### Table of mean nearest-neighbour distance, density and minimum direct gap for crystals that contain oxygen

For 14 crystals that contain oxygen, I calculated the mean nearest-neighbour distance, density and minimum direct gap with TPSS in VASP, and the results are in the table below.

| crystal | mean nearest-neighbour distance (Å) | density (g/cm³) | minimum direct gap (eV) |
|---|---|---|---|
| SiO2 (C222_1) | 1.6163 | 2.069 | 5.9 |
| YAlO3 (R-3c) | 1.9656 | 5.342 | 5.2 |
| LaLuO3 (P3m1) | 2.2772 | 8.286 | 4.5 |
| Mg2TiO4 (spinel) | 1.9226 | 3.559 | 4.5 |
| HfO2 (fluorite) | 2.1905 | 10.799 | 3.9 |
| LiGaO2 (I4_1/amd) | 1.9772 | 5.127 | 3.7 |
| ScTaGe2O6 (Amm2) | 1.9335 | 5.799 | 3.2 |
| AlBiO3 (R3m) | 1.9574 | 8.443 | 2.8 |
| ZrTiO4 (P-4m2) | 2.0036 | 5.295 | 2.4 |
| CuScO2 (R-3m) | 1.9173 | 4.493 | 2.3 |
| Tl3AsO3 (R3m) | 2.1463 | 8.202 | 2.1 |
| Sr2NbSbO6 (Pmm2) | 2.0758 | 4.912 | 1.3 |
| NaCu3O2 (R-3m) | 1.9065 | 4.583 | 1.3 |
| ZrGeO4 (P-4m2) | 1.9695 | 5.860 | 1.0 |

The highest density belongs to HfO2 (10.799 g/cm³), while SiO2 has the lowest (2.069 g/cm³). Crystals with a larger mean nearest-neighbour distance mostly have a higher density as well, though not in every case. Compare Sr2NbSbO6 with AlBiO3. The mean nearest-neighbour distance of Sr2NbSbO6 is larger (2.0758 Å against 1.9574 Å), and still its density of 4.912 g/cm³ is lower than that of AlBiO3, which is 8.443 g/cm³.